This table gives calculated values of the density, shear modulus, elastic constant C44 and elastic constant C12 for 9 crystals that contain lithium. The calculations were carried out with PET-OMat-S in UPET.

```
crystal,structure,density (g/cm³),shear modulus (GPa),C44 (GPa),C12 (GPa)
Li2ScTaRh4,R-3m,9.246,52.0,47,108.74
Li2CrTe2,P-4m2,4.008,6.7,4,12.42
Li2TaNbO6,P4/m,5.448,97.1,63,104.85
KLiZrN2,P-4m2,3.070,23.8,7,57.25
Li2VTe2,P-4m2,3.982,8.9,7,18.91
CaLi4MgSi2,R3m,1.626,20.9,19,14.23
SrLi4,P6_3/mmc,1.403,6.3,5,8.71
BaCaLi2Sb2,P-3m1,4.265,25.8,26,14.39
LiHf2FeO6,R3,7.384,66.9,59,112.96
```

Crystals with a higher shear modulus tend to have a higher density as well, although the relation is not strict. The comparison of Li2TaNbO6 with Li2ScTaRh4 runs against this pattern. Although Li2TaNbO6 has a higher shear modulus (97.1 GPa versus 52.0 GPa), its density of 5.448 g/cm³ is lower than that of Li2ScTaRh4 (9.246 g/cm³).